Calculated bulk modulus and density for crystals of space group P3m1 that contain carbon

Below are bulk modulus and density of 7 crystals of space group P3m1 that contain carbon. We calculated them with UPET 0.3.1 at the PET-MAD-S 1.6 level. Mean atomic masses were not calculated. They were taken from the formulas.

```
crystal  bulk modulus (GPa)  density (g/cm³)  mean atomic mass (u)
GePb2C                   55            8.193                124.76
Ta3NbC2                 240           13.148                109.96
Ta3VC2                  231           13.040                102.97
TaNbC                   234           11.341                 95.29
GeSn3C2                  89            6.396                 75.46
Sn5PbC6                 120            7.342                 72.73
SiPbC2                  146            7.580                 64.83
```

The highest bulk modulus in the table belongs to Ta3NbC2, at 240 GPa. The lowest belongs to GePb2C, at 55 GPa. In this table, density and bulk modulus tend to rise together. GePb2C breaks the pattern when set beside Sn5PbC6. Its density is higher (8.193 g/cm³ against 7.342 g/cm³). Its bulk modulus, however, is lower (55 GPa against 120 GPa). The 3 crystals that contain tantalum have a mean bulk modulus of 235 GPa. The others average 102 GPa.